**Energy above the bulk, layer spacing and mean nearest-neighbour distance of sheets that contain silver**

We ran PET-OMat-S+D3(BJ) calculations in UPET 0.3.1 for 6 sheets that contain silver. The table gives the resulting energy above the bulk, layer spacing and mean nearest-neighbour distance for each of them.

\begin{tabular}{lrrrr}
\hline
crystal & form & energy above the bulk (J/m²) & layer spacing (Å) & mean nearest-neighbour distance (Å) \\
\hline
Ga2AgSbS5 & 2 layers & 0.301 & 15.8581 & 2.393 \\
AgBiP2Se6 & 2 layers & 0.366 & 6.6457 & 2.338 \\
CuAgI2 & 2 layers & 0.376 & 6.1734 & 2.707 \\
GaAgBr4 & 2 layers & 0.235 & 6.0908 & 2.590 \\
InAgCl4 & 2 layers & 0.207 & 5.7750 & 2.558 \\
AlAgCl4 & 3 layers & 0.226 & 5.6684 & 2.386 \\
\hline
\end{tabular}

Crystals with a larger layer spacing mostly have a higher energy above the bulk as well. Ga2AgSbS5 and CuAgI2 go against this tendency. With a layer spacing of 15.8581 Å, Ga2AgSbS5 is above CuAgI2 (6.1734 Å), while the energy above the bulk of Ga2AgSbS5, 0.301 J/m², is lower than that of CuAgI2, 0.376 J/m².